Computed values: change in volume per atom and distance to the site's neighbours of point defects in crystals that contain aluminium

The table below lists the change in volume per atom and distance to the site's neighbours of 20 point defects in crystals that contain aluminium, all calculated with PBEsol in VASP.

```
crystal	crystal structure	defect	change in volume (%)	mean distance to neighbours (Å)
Ti4AlN3	P6_3/mmc	16.7% Cl	7.31	2.6599
Ga3AlN4	P-43m	16.7% Sn	5.61	2.0830
AlGaIn2As4	I-4	Sn-doped, cell of 32 atoms	2.49	2.6372
La2AlFeO6	R-3	Hg-doped, cell of 40 atoms	2.25	2.2114
Al3BAs4	Amm2	Zn-doped, cell of 32 atoms	2.19	2.4944
Ti3Al8Mo	Imm2	Hg-doped, cell of 24 atoms	1.35	2.8328
AlIn5As4P2	Pmm2	Sn-doped, cell of 24 atoms	1.27	2.6429
Al2CS	R3m	As-doped, cell of 28 atoms	1.26	2.3887
AlGaPN	P3m1	Sn-doped, +2% biaxial strain in the (0001) plane, cell of 36 atoms	1.17	2.1286
Hf4AlN3	P6_3/mmc	16.7% C	1.13	2.2344
Al2Ga3InN6	P3m1	O-doped, cell of 36 atoms	0.88	2.0864
Mg16ScAl12	I-43m	In-doped, cell of 29 atoms	0.68	3.2645
AlGaIn2P4	P-4m2	12.5% Sn	0.65	2.5684
InAlN2	I-42d	Sn-doped, +1.2% biaxial strain in the (001) plane, cell of 32 atoms	0.59	2.1358
AlGa2InP4	Cm	12.5% Ge	0.45	2.4161
Al2CoRu	Heusler	Ge-doped, cell of 32 atoms	-0.02	2.4920
Al3Ga2P5	Cm	16.7% Zn	-0.55	2.3470
GaAlSb2	R3m	Zn-doped, +2.4% biaxial strain in the (0001) plane, cell of 28 atoms	-0.69	2.6362
MgAl	P2/m	8.33% Li	-0.91	3.0636
Al2GaIn4P7	R3m	8.33% Zn	-1.44	2.3550
```

Looking down the column, Ti4AlN3 with 16.7% Cl has the largest change in volume per atom in the table (7.31 %), while Al2GaIn4P7 with 8.33% Zn has the smallest (-1.44 %). In this set of crystals, the distance to the site's neighbours does not tell us much about the change in volume per atom. The two show no clear connection. Splitting the table into two groups helps. Those that contain nitrogen, 6 crystals in all, average 2.78 % in change in volume per atom, compared with 0.64 % for the rest.